## Crystals that contain gold compared by minimum direct gap and mean nearest-neighbour distance

The 8 crystals that contain gold in the table below are compared by their minimum direct gap and mean nearest-neighbour distance. Every entry is a calculated value, obtained with PBE as implemented in GPAW.

| crystal | structure | minimum direct gap (eV) | mean nearest-neighbour distance (Å) |
|---|---|---|---|
| Rb4AuIrC4 | P-3m1 | 0.558 | 2.2020 |
| K2Au2I3F3 | Fmm2 | 0.652 | 2.3728 |
| Cs2Au2Br3Cl3 | Fmm2 | 0.892 | 2.7205 |
| NaAuTe4 | P2/c | 0.790 | 2.7766 |
| Na2YAuCl6 | Fm-3m | 2.368 | 2.8542 |
| K3Au3Sb2 | R-3m | 1.110 | 3.0686 |
| Na2YAuI6 | Fm-3m | 1.688 | 3.2500 |
| CsAu | CsCl type | 1.743 | 3.7943 |

Among these crystals, CsAu has the largest mean nearest-neighbour distance, at 3.7943 Å, and Rb4AuIrC4 the smallest, at 2.2020 Å. Read row by row, the table suggests that the minimum direct gap mostly follows the mean nearest-neighbour distance upward. The trend fails for Na2YAuI6 against Na2YAuCl6: Na2YAuI6 leads in mean nearest-neighbour distance (3.2500 Å against 2.8542 Å), but its minimum direct gap is smaller (1.688 eV against 2.368 eV).